For this sheet I ran PBEsol calculations in Quantum ESPRESSO 7.5 on 11 crystals of three elements. The table gives the resulting volume per atom, maximum zone-centre phonon frequency without LO shift and formation energy.

```
crystal,volume per atom (Å³),"max. phonon at Γ, no LO shift (cm⁻¹)",formation energy (eV/atom)
MgZnTe2 (R3m),30.5,266.5,-0.584
Cd2TeS (P-4m2),29.3,235.3,-0.460
Mg2SeS (R3m),24.3,337.5,-1.306
KLiSe (P4/nmm),23.6,373.0,-1.221
Al3AsP2 (P3m1),21.2,434.5,-0.524
SrClF (P6_3/mmc),20.2,309.0,-3.247
YAlN2 (P3m1),14.0,706.5,-1.345
AlNi2W (Heusler),12.5,310.9,-0.152
Sc5InN6 (P4/mmm),11.4,613.9,-1.709
YAlO3 (R32),11.3,700.4,-3.194
Li2HfF6 (P-31m),10.9,582.6,-3.490
```

In this table YAlN2 has the highest maximum zone-centre phonon frequency without LO shift, 706.5 cm⁻¹, and Cd2TeS the lowest, 235.3 cm⁻¹. Crystals with a larger volume per atom mostly have a lower maximum zone-centre phonon frequency without LO shift. The tendency does not hold for Al3AsP2 and AlNi2W: although the volume per atom of Al3AsP2 (21.2 Å³) is larger than that of AlNi2W (12.5 Å³), the maximum zone-centre phonon frequency without LO shift of Al3AsP2 (434.5 cm⁻¹) is higher than that of AlNi2W (310.9 cm⁻¹). A further exception is YAlN2 against Li2HfF6: YAlN2 has the larger volume per atom (14.0 Å³ versus 10.9 Å³), but its maximum zone-centre phonon frequency without LO shift is higher, at 706.5 cm⁻¹ compared with 582.6 cm⁻¹.